Crystals of space group P2 compared by mean nearest-neighbour distance and formation energy

Here we compare 12 crystals of space group P2. For each one the table gives the mean nearest-neighbour distance and formation energy. The values come from PBEsol calculations in GPAW 26.7.0.

| crystal | mean nearest-neighbour distance (Å) | formation energy (eV/atom) |
|---|---|---|
| ScGeSbTe4 | 2.857 | -0.387 |
| TaNbGe4 | 2.655 | -0.397 |
| Ti4TaSiGe6 | 2.630 | -0.444 |
| HfTa2Si2Ge4 | 2.625 | -0.461 |
| ZrHfMoSi6 | 2.579 | -0.593 |
| HfTiNb2Si8 | 2.560 | -0.633 |
| Hf2Ti2CN | 2.132 | -0.991 |
| Y2TaNbO8 | 1.968 | -3.308 |
| HfTi2GeO8 | 1.925 | -2.828 |
| MgZnMo2O8 | 1.850 | -2.091 |
| ZrHfSi2O8 | 1.826 | -2.945 |
| Zr2TiSi3O12 | 1.697 | -2.965 |

Crystals with a larger mean nearest-neighbour distance mostly have a higher formation energy as well. An exception is Y2TaNbO8 against MgZnMo2O8: Y2TaNbO8 has the larger mean nearest-neighbour distance of the two (1.968 Å against 1.850 Å), yet its formation energy of -3.308 eV/atom is lower than that of MgZnMo2O8 (-2.091 eV/atom).